Crystals that contain indium: formation energy and mean nearest-neighbour distance

For 11 crystals that contain indium, this entry gives formation energy and mean nearest-neighbour distance as obtained from PET-OMat-S calculations in UPET.

| crystal | formation energy (eV/atom) | mean nearest-neighbour distance (Å) |
|---|---|---|
| Al3In2N5 (R-3m) | −0.512 | 2.1470 |
| Al2In2As3N (R3m) | −0.175 | 2.3809 |
| BeInP (P4/nmm) | −0.134 | 2.5015 |
| InPt2As (Pmn2_1) | −0.392 | 2.5859 |
| CrInFeCu (P4mm) | 0.372 | 2.5861 |
| Ga6InSb7 (R3m) | −0.127 | 2.7005 |
| AlGa2InSb4 (Pc) | −0.123 | 2.7138 |
| In3Ag7 (C2) | −0.050 | 2.9484 |
| In2BiSb3 (P-6m2) | 0.093 | 3.2325 |
| NaIn3 (Fm-3m) | −0.104 | 3.2660 |
| In7Ag (P-6m2) | 0.028 | 3.2838 |

Crystals with a larger mean nearest-neighbour distance tend to have a higher formation energy as well. NaIn3 runs against this tendency: its mean nearest-neighbour distance of 3.2660 Å is larger than that of CrInFeCu (2.5861 Å), yet its formation energy, −0.104 eV/atom, is lower than the 0.372 eV/atom of CrInFeCu.

Close in mean nearest-neighbour distance at 2.5859 Å and 2.5861 Å, InPt2As and CrInFeCu stand well apart in formation energy, at −0.392 eV/atom and 0.372 eV/atom. Of the crystals listed, In7Ag has the largest mean nearest-neighbour distance, 3.2838 Å, and Al3In2N5 the smallest, 2.1470 Å.